### The volume per atom and minimum optical phonon frequency of crystals that contain indium

Below you will find 12 crystals that contain indium. Their volume per atom and minimum optical phonon frequency were calculated with rev-vdW-DF2, and Quantum ESPRESSO 7.5 was the program used. Strictly speaking, the mean atomic mass is not a result of these calculations but a value that follows from the formula.

| crystal | structure | volume per atom (Å³) | min. optical phonon at Γ (cm⁻¹) | mean atomic mass (u) |
|---|---|---|---|---|
| InBr | Cmcm | 32.37 | 25 | 97.36 |
| In2SeS | P-6m2 | 28.39 | 18 | 85.17 |
| InAg3 | Cu3Au type | 18.40 | 90 | 109.61 |
| InSe | P6_3/mmc | 30.10 | 17 | 96.90 |
| In2SeS | R3m | 28.22 | 42 | 85.17 |
| InB2N3 | P6_3/mcm | 12.20 | -28 | 29.74 |
| In2Ge2O5 | P-3m1 | 13.57 | -184 | 50.54 |
| InSe | R3m | 29.89 | 38 | 96.90 |
| In2TeSe | P-6m2 | 33.09 | 18 | 109.05 |
| In2TeSe | R3m | 32.99 | 35 | 109.05 |
| YIn3 | Cu3Au type | 24.25 | 92 | 108.34 |
| InCd3 | Cu3Au type | 22.83 | 56 | 113.01 |

One trend stands out: when the minimum optical phonon frequency is higher, the mean atomic mass is in most cases higher too. Not every pair follows it. Compare In2SeS (R3m) and In2TeSe (P-6m2): the minimum optical phonon frequency of In2SeS (R3m) is 42 cm⁻¹, that of In2TeSe (P-6m2) is 18 cm⁻¹, but for the mean atomic mass we find 85.17 u for In2SeS (R3m) and 109.05 u for In2TeSe (P-6m2), so the mean atomic mass of In2SeS (R3m) is lower. Among these crystals, YIn3 has the highest minimum optical phonon frequency (92 cm⁻¹). The lowest value, -184 cm⁻¹, is found for In2Ge2O5. Here is a simple rule for reading the table: a negative phonon frequency is really an imaginary one. If such a value appears, the structure is not stable in this form.